Crystals of space group C2/m that contain selenium: calculated volume per atom, lattice parameter c and effective hole mass

Calculations with PBEsol in GPAW provided the volume per atom, lattice parameter c and effective hole mass of 7 crystals of space group C2/m that contain selenium, which are listed in the table below.

| crystal | volume per atom (Å³) | c (Å) | hole mass (mₑ) |
|---|---|---|---|
| Rb2GeSe3 | 33.7 | 9.985 | 1.523 |
| Cs2SiSe3 | 36.1 | 10.249 | 1.444 |
| Cs2GeSe3 | 37.1 | 10.342 | 1.423 |
| La8TeSe2SO8 | 20.4 | 10.029 | 0.813 |
| Sr2MgB2Se6 | 23.9 | 7.704 | 0.504 |
| NaLiY2Se4 | 23.6 | 7.016 | 0.423 |
| Rb2CaHfSe4 | 28.4 | 7.217 | 0.408 |

The lattice parameter c and the effective hole mass tend to rise together: where the lattice parameter c is larger, the effective hole mass is mostly larger too. The trend does not hold for Cs2GeSe3 and Rb2GeSe3. Although the lattice parameter c of Cs2GeSe3 is larger, at 10.342 Å compared with 9.985 Å, its effective hole mass is smaller: 1.423 mₑ against 1.523 mₑ. Not all of these crystals are necessarily accessible in practice. The calculations do not address this, and some exist only on paper.